### Computed values for films that contain lanthanum: density of states near the Fermi level, work function and mean nearest-neighbour distance

We look at 12 films that contain lanthanum in this table. The columns hold the density of states near the Fermi level, work function and mean nearest-neighbour distance. Every value was calculated with SIESTA using revPBE.

```
crystal           crystal structure                     film  DOS within 0.2 eV of the Fermi level (states/eV per atom)  work function (eV)  mean nearest-neighbour distance (Å)
BaSr2La3(11-20)                   –  12 Å, Ba at the surface                                                      1.942                 0.9                                3.788
Ba3SrLa(100)                      –  11 Å, La at the surface                                                      1.526                 1.2                                3.995
SrLa(11-20)                       –  12 Å, Sr at the surface                                                      1.897                 1.2                                3.790
Sr2CaLa3(11-20)                   –  12 Å, Ca at the surface                                                      1.845                 1.6                                3.743
NaSr2La3(11-20)                   –  12 Å, Na at the surface                                                      1.586                 1.8                                3.591
La3Sc2InCu6(110)                  –   7 Å, Sc at the surface                                                      1.075                 2.4                                2.872
La3InCu6Au2(110)                  –   7 Å, Au at the surface                                                      0.593                 2.5                                2.802
La3InCu6Pd2(110)                  –   7 Å, Pd at the surface                                                      0.485                 2.6                                2.780
LaCuSbO(100)                 P4/nmm                    8.2 Å                                                      0.367                 2.7                                2.441
LaInCu2(110)                      –   7 Å, In at the surface                                                      0.665                 2.7                                2.842
LaMgAlAu(110)                 F-43m                   10.2 Å                                                      0.668                 3.0                                2.981
LaCo2Ge2(101)                I4/mmm                   11.4 Å                                                      0.974                 4.1                                2.451
```

For BaSr2La3(11-20) the density of states near the Fermi level is 1.942 states/eV per atom. No crystal in the table goes above that. For LaCuSbO(100) it is 0.367 states/eV per atom, and none goes below. There is a trend here. As the mean nearest-neighbour distance goes up, the density of states near the Fermi level tends to go up too. Expect some exceptions. Not every pair follows the trend. For Ba3SrLa(100) the mean nearest-neighbour distance is 3.995 Å and the density of states near the Fermi level is 1.526 states/eV per atom. For BaSr2La3(11-20) they are 3.788 Å and 1.942 states/eV per atom. So Ba3SrLa(100) has the larger mean nearest-neighbour distance, but its density of states near the Fermi level is lower. La3InCu6Au2(110) and LaCo2Ge2(101) likewise go against the tendency. With 2.802 Å, La3InCu6Au2(110) has a larger mean nearest-neighbour distance than LaCo2Ge2(101), which has 2.451 Å. But the density of states near the Fermi level of La3InCu6Au2(110) is lower: 0.593 states/eV per atom, compared with 0.974 states/eV per atom for LaCo2Ge2(101). The mean density of states near the Fermi level is 1.759 states/eV per atom for the 5 crystals that contain strontium. It is 0.690 states/eV per atom for the others in the table.